We ran PBEsol calculations in CP2K for 8 films that contain oxygen and report their electron affinity, ionisation energy and band gap in the following table. All structures were first relaxed with r2SCAN and then used as they were.

| crystal | crystal structure | film | electron affinity (eV) | ionisation energy (eV) | band gap (eV) |
|---|---|---|---|---|---|
| ZrHfO4(010) | Pc | 10.5 Å | 3.083 | 7.127 | 4.0 |
| CaMoO4(001) | I4_1/a | 11.3 Å | 4.298 | 7.566 | 3.3 |
| LiNbO3(11-20) | R3c | 7.7 Å | 4.381 | 7.285 | 2.9 |
| TiO2(11-20) | P6_222 | 6.7 Å | 4.135 | 6.877 | 2.7 |
| MgHfIn2O6(11-20) | P-3m1 | 3.5 Å | 4.201 | 6.273 | 2.1 |
| Nb2O5(010) | Pmmn | 6.4 Å | 4.085 | 5.892 | 1.8 |
| NbVO5(010) | Cm | 5.6 Å | 5.007 | 6.705 | 1.7 |
| CaCu2O3(100) | Pmmn | 8.1 Å | 3.848 | 4.311 | 0.5 |

At the top of the range in band gap sits ZrHfO4(010) with 4.0 eV, and at the bottom CaCu2O3(100) with 0.5 eV. The band gap and the ionisation energy broadly follow each other in this table: where one is larger, the other is mostly higher. An example that does not fit is ZrHfO4(010), whose band gap (4.0 eV) is larger than that of CaMoO4(001) (3.3 eV), although its ionisation energy (7.127 eV) is lower than that of CaMoO4(001) (7.566 eV).